## Crystals of space group R3m: elastic constant C33, elastic constant C44 and volume per atom

Calculations with PBEsol in the unnamed code provided the elastic constant C33, elastic constant C44 and volume per atom for the 10 crystals of space group R3m in the following table. Calculations of this kind do not show whether all of these crystals can be made. Some of them exist only on paper.

| crystal | C33 (GPa) | C44 (GPa) | volume per atom (Å³) |
|---|---|---|---|
| GaAgSn | 116.9 | 12.28 | 20.58 |
| Cd3HgTe3S | 63.6 | 12.53 | 31.66 |
| Cd5Te2Se2S | 77.5 | 12.58 | 29.71 |
| AlGaBi2 | 79.2 | 19.01 | 31.90 |
| Al2TeC | 118.9 | 19.30 | 18.95 |
| InHgPSe | 109.3 | 19.45 | 26.89 |
| Ga5Sb3P2 | 127.4 | 32.10 | 25.06 |
| TiSi8SnC10 | 472.9 | 65.77 | 11.10 |
| Ti2GaN | 310.7 | 119.94 | 12.67 |
| HfVWC2 | 481.5 | 144.54 | 11.80 |

There is a tendency for the elastic constant C33 to be lower where the volume per atom is larger. Compared with Cd3HgTe3S, AlGaBi2 has the larger volume per atom (31.90 Å³ against 31.66 Å³), but its elastic constant C33, 79.2 GPa, is higher than the 63.6 GPa of Cd3HgTe3S. For volume per atom, the extremes are AlGaBi2 with 31.90 Å³ and TiSi8SnC10 with 11.10 Å³. Averaged over the 3 crystals that contain carbon, the volume per atom is 13.95 Å³, compared with 25.50 Å³ for the rest.